**Point defects in crystals that contain tin: change in volume per atom and distance to the site's neighbours**

The table lists change in volume per atom and distance to the site's neighbours for 8 point defects in crystals that contain tin. All values were calculated at the MACE-MPA-0 level with MACE.

| crystal | crystal structure | defect | change in volume (%) | mean distance to neighbours (Å) |
|---|---|---|---|---|
| Ge15Sn | P3m1 | Al-doped, cell of 48 atoms | 0.19 | 2.50 |
| SiGeSn2O8 | Cmm2 | Bi-doped, cell of 24 atoms | 3.36 | 2.18 |
| Si3Sn3N8 | P-6 | C-doped, cell of 28 atoms | 1.30 | 1.81 |
| SnO2 | rutile | 3.12% As | 3.97 | 2.43 |
| SiSn | P-3m1 | 25% P | -0.53 | 2.63 |
| SrInSn | P6_3/mmc | 25% Hg | -0.15 | 3.13 |
| Si5SnC6 | Cm | In-doped, cell of 36 atoms | 2.44 | 2.19 |
| IrSn2 | fluorite | Pt-doped, cell of 24 atoms | 0.79 | 2.81 |

Distance to the site's neighbours and change in volume per atom tend to move in opposite directions across the table. SnO2 with 3.12% As and C-doped Si3Sn3N8 do not follow this tendency. The distance to the site's neighbours of SnO2 with 3.12% As is larger (2.43 Å vs. 1.81 Å), yet its change in volume per atom is larger than that of C-doped Si3Sn3N8 (3.97 % vs. 1.30 %). The largest change in volume per atom in the table is that of SnO2 with 3.12% As (3.97 %), the smallest that of SiSn with 25% P (-0.53 %).